## Films with (10-10) faces: calculated surface energy and mean nearest-neighbour distance

Listed below are 9 films with (10-10) faces together with their surface energy and mean nearest-neighbour distance, as calculated with SevenNet-0 using SevenNet 0.13.0.

```
crystal        crystal structure    film  surface energy (J/m²)  mean nearest-neighbour distance (Å)
TiGaNi(10-10)              P-62m  17.4 Å                    1.7                                 2.48
CuPt(10-10)                 R-3m   3.9 Å                    1.7                                 2.56
MgAl(10-10)                 R-3m   3.5 Å                    0.8                                 2.85
Ta2C(10-10)            CdI2 type  10.7 Å                    3.1                                 2.16
FePt(10-10)                 R-3m   3.9 Å                    1.6                                 2.52
VP(10-10)              NiAs type  10.7 Å                    1.2                                 2.36
GeTe(10-10)            NiAs type  18.4 Å                    0.2                                 2.93
FeNi(10-10)                 R-3m   5.0 Å                    2.2                                 2.47
ZrTaC2(10-10)               R-3m   3.7 Å                    2.6                                 2.16
```

The surface energy and the mean nearest-neighbour distance tend to move in opposite directions: where the surface energy is higher, the mean nearest-neighbour distance is mostly smaller. One counterexample is CuPt(10-10), whose surface energy of 1.7 J/m² is higher than that of VP(10-10) (1.2 J/m²). Its mean nearest-neighbour distance of 2.56 Å is nevertheless larger than the 2.36 Å found for VP(10-10).